### Calculated effective electron mass, Young's modulus and Poisson's ratio for crystals that contain oxygen

The following table gives effective electron mass, Young's modulus and Poisson's ratio for 13 crystals that contain oxygen, as calculated by SIESTA at the AM05 level.

```
crystal,structure,electron mass (mₑ),Young's modulus (GPa),Poisson's ratio
Mg2TiSiO6,Cm,1.681,155.7,0.269
Li2TaNbO6,R3,1.224,185.9,0.225
SiCO4,F-43m,1.070,162.3,0.342
Li2TaSbO6,R-3,0.635,239.7,0.223
CaO,rock salt,0.544,195.3,0.211
SiO2,rutile,0.470,497.0,0.210
AlIn2Cu3O6,C2/m,0.469,113.7,0.364
Ba2ScTaO6,P4/mmm,0.431,257.3,0.231
Mg2SiSnO6,Cm,0.399,106.1,0.285
Ba2ZrSnO6,P4/mmm,0.383,235.7,0.231
K2TaSbO6,Fm-3m,0.339,295.0,0.209
ZnIn2O4,spinel,0.171,153.6,0.325
ZnCdSn2O6,R3,0.164,121.5,0.354
```

- Young's modulus and Poisson's ratio tend to move in opposite directions across the table.
- Ba2ScTaO6 and CaO do not follow this tendency. The Young's modulus of Ba2ScTaO6 is higher (257.3 GPa vs. 195.3 GPa), yet its Poisson's ratio is higher than that of CaO (0.231 vs. 0.211).
- Young's modulus ranges from 106.1 GPa for Mg2SiSnO6 to 497.0 GPa for SiO2.